### Calculated values of band gap, mean nearest-neighbour distance and density for crystals that contain chlorine

This table holds calculated values, not measured ones: the band gap, mean nearest-neighbour distance and density of 15 crystals that contain chlorine, obtained with rev-vdW-DF2 in VASP 6.6.1. The mean atomic mass is not a result of the calculations. It follows from the formula.

\begin{tabular}{lrrrrr}
\hline
crystal & structure & mean atomic mass (u) & band gap (eV) & mean nearest-neighbour distance (Å) & density (g/cm³) \\
\hline
TaI2Cl2 & Immm & 101.13 & 1.012 & 2.53 & 5.6 \\
YbGeAsCl & R3m & 89.01 & 1.064 & 2.66 & 5.9 \\
AgBiSCl2 & Cmcm & 83.96 & 1.055 & 2.65 & 5.8 \\
CuAuReCl6 & R3 & 73.27 & 0.218 & 2.33 & 5.5 \\
Co2Br5Cl & Amm2 & 69.10 & 0.676 & 2.34 & 4.7 \\
CaPbCl4 & P4/nmm & 64.85 & 3.051 & 2.79 & 4.1 \\
SnCl2 & CdI2 type & 63.20 & 1.980 & 2.88 & 3.5 \\
YCl & wurtzite & 62.18 & 0.000 & 2.69 & 4.0 \\
WCl2O2 & Pmc2\_1 & 57.35 & 1.859 & 2.00 & 4.0 \\
WCl6 & Im-3m & 56.65 & 1.788 & 2.30 & 2.7 \\
CdCoCl4 & C2/m & 52.19 & 0.367 & 2.48 & 3.9 \\
NbMnCl6 & P-31m & 45.07 & 0.000 & 2.43 & 3.1 \\
SiSeCl2 & C2/m & 44.49 & 0.000 & 2.22 & 3.2 \\
VCrCl6 & R3 & 39.45 & 0.000 & 2.35 & 3.0 \\
NaCl & Cmcm & 29.22 & 4.482 & 2.76 & 2.1 \\
\hline
\end{tabular}

Crystals with a higher mean atomic mass mostly have a higher density as well. The tendency does not hold for WCl6 and SiSeCl2. The mean atomic mass of WCl6 is 56.65 u and that of SiSeCl2 is 44.49 u, but the density of WCl6, 2.7 g/cm³, is lower than the 3.2 g/cm³ of SiSeCl2. Compared with SiSeCl2, WCl6 has the heavier atoms and still the lower density, because its volume per atom of 34.209 Å³ exceeds the 23.140 Å³ of SiSeCl2. Another case I want to point out involves SnCl2 and WCl2O2. I obtain a mean atomic mass of 63.20 u for SnCl2 and 57.35 u for WCl2O2, so SnCl2 has the higher mean atomic mass. The density of SnCl2, however, is lower, with 3.5 g/cm³ for SnCl2 against 4.0 g/cm³ for WCl2O2. SnCl2 is the less dense of the two although its atoms are heavier. The reason is that they take up more room, 29.669 Å³ per atom against 23.734 Å³ for WCl2O2. The density ranges from 2.1 g/cm³ for NaCl to 5.9 g/cm³ for YbGeAsCl.